The table below lists the elastic constant C33, elastic constant C13 and Debye temperature of 17 crystals of three elements. I calculated all values with MACE-MPA-0 in MACE 0.3.16.

```
crystal            C33 (GPa)  C13 (GPa)  elastic Debye temperature (K)
CdPbSe2 (R-3m)            73         36                            181
Si5Ge3Sn2 (R3m)          134         44                            321
AlInAs2 (P-4m2)           85         54                            268
MgSiN2 (R3m)             362         62                            676
TiBiO3 (R3m)             156         74                            349
Ti7NbC4 (R3m)            274         80                            480
Zn3Ga2O6 (R3m)           259         97                            426
GaRh3Ge2 (P6/mmm)        300         99                            365
ScSbO4 (I4_1/amd)        305        107                            459
HfNiGe (P4/nmm)          224        125                            334
NbIr2Mo5 (P-4m2)         340        144                            339
Ti2AlCo (P4/mmm)         198        145                            393
TaW3Si8 (I4/mmm)         650        151                            603
Ni6BAs2 (P-62m)          201        154                            381
Fe2Co2N (P4/mmm)         393        159                            536
TiRu2Ge (P4/mmm)         450        160                            466
Al6RhIr5 (P4/mmm)        357        198                            413
```

On the whole, the Debye temperature is higher where the elastic constant C33 is higher, though not in every case. Compare NbIr2Mo5 with Zn3Ga2O6. Although NbIr2Mo5 has the higher elastic constant C33, 340 GPa against 259 GPa, its Debye temperature of 339 K is lower than that of Zn3Ga2O6, 426 K. Averaged over the 3 crystals that contain silicon, the Debye temperature is 533 K, compared with 385 K for the remaining crystals. The highest Debye temperature in the table belongs to MgSiN2, at 676 K, and the lowest to CdPbSe2, at 181 K.